### Calculated formation energies for crystals of space group P6_3/mmc

We calculated the formation energies of 15 crystals of space group P6_3/mmc with PBE, using CP2K. The results are collected in the table. We did not compute the mean atomic mass. It was obtained from the chemical formula.

| crystal | mean atomic mass (u) | formation energy (eV/atom) |
|---|---|---|
| ScOs2 | 141.8 | -0.368 |
| La3Al | 110.9 | -0.175 |
| ZnPd3 | 96.2 | -0.294 |
| TaSnS2 | 90.9 | -0.900 |
| LaSiGe | 79.9 | -0.572 |
| Ti3Sn | 65.6 | -0.261 |
| AlAuO2 | 64.0 | -1.868 |
| Ta3Al3C5 | 62.2 | -0.372 |
| TiNb2C | 61.4 | -0.292 |
| InSiB | 51.2 | 0.315 |
| YTiO3 | 37.0 | -3.199 |
| TiN | 30.9 | -1.475 |
| Mg3ReH7 | 24.2 | -0.222 |
| Li9Si4 | 13.4 | -0.244 |
| LiO | 11.5 | -1.423 |

No clear trend linked the formation energy to the mean atomic mass in this set of crystals. The formation energy hardly separated ScOs2 (-0.368 eV/atom) from Ta3Al3C5 (-0.372 eV/atom). The mean atomic mass did: 141.8 u for ScOs2, 62.2 u for Ta3Al3C5.